Calculated maximum shift of a host atom and outward shift of the neighbours of point defects in crystals that contain molybdenum

These are calculated values, not measured ones: maximum shift of a host atom and outward shift of the neighbours for 15 point defects in crystals that contain molybdenum, computed with MACE-MPA-0+D3(BJ) using MACE.

```
crystal       crystal structure                                                                                 defect  max. shift of a host atom (Å)  mean outward shift of neighbours (Å)
WMoTeSe3                   P3m1                                                     Te-on-W antisite, cell of 24 atoms                           0.40                                  0.17
Mo2Se3S                    P3m1                             Se-on-Mo antisite (next to 3 S and 3 Se), cell of 24 atoms                           0.20                                  0.10
MoSe2                         –                                             Se-on-Mo antisite, sheet, cell of 36 atoms                           0.18                                  0.09
Ba2Sr2RuMoO8               Amm2                                             Ba vacancy (site 1 of 2), cell of 27 atoms                           0.16                                  0.05
W3MoSe3S5                  P3m1                                              S vacancy (site 3 of 5), cell of 35 atoms                           0.16                                  0.02
WMo3Te2Se3S3                 Pm                                             Se vacancy (site 3 of 3), cell of 23 atoms                           0.13                                  0.03
MoSeS                     P-6m2  Mo vacancy (next to 6 Se), +0.8% biaxial strain in the (0001) plane, cell of 23 atoms                           0.13                                 -0.12
Mo2TeSe3                   P3m1                                             Se vacancy (site 1 of 3), cell of 23 atoms                           0.12                                  0.06
W3MoS8                     Pmm2                                        S-on-W antisite (site 1 of 3), cell of 24 atoms                           0.12                                  0.01
MoS2                   P6_3/mmc                   Mo vacancy, +1% biaxial strain in the (0001) plane, cell of 23 atoms                           0.11                                 -0.11
WMoS4                     P-6m2                                                     S-on-Mo antisite, cell of 24 atoms                           0.10                                  0.01
W2MoSe2S4                  P3m1                                       Mo-on-W antisite (site 1 of 2), cell of 36 atoms                           0.08                                  0.00
W3MoSe8                    Pmm2                                       Mo-on-W antisite (site 1 of 3), cell of 24 atoms                           0.07                                  0.00
WMoTe2S2                   P3m1                                       W-on-Mo antisite (next to 6 S), cell of 36 atoms                           0.04                                  0.00
W2Mo2TeSe7                 P3m1                             W-on-Mo antisite (next to 3 Se and 3 Te), cell of 36 atoms                           0.02                                  0.00
```

The Te-on-W antisite in WMoTeSe3 has the largest outward shift of the neighbours in the table at 0.17 Å, and the Mo vacancy in MoSeS the smallest outward shift of the neighbours at -0.12 Å. There is a tendency for the outward shift of the neighbours to be larger where the maximum shift of a host atom is larger. The trend breaks for the Mo vacancy in MoSeS and the S-on-Mo antisite in WMoS4. Although the Mo vacancy in MoSeS has the larger maximum shift of a host atom of the two (0.13 Å and 0.10 Å), its outward shift of the neighbours is smaller, at -0.12 Å against 0.01 Å. Split the table into the 9 crystals that contain sulfur and the others: the mean outward shift of the neighbours is -0.01 Å for the first group and 0.06 Å for the second.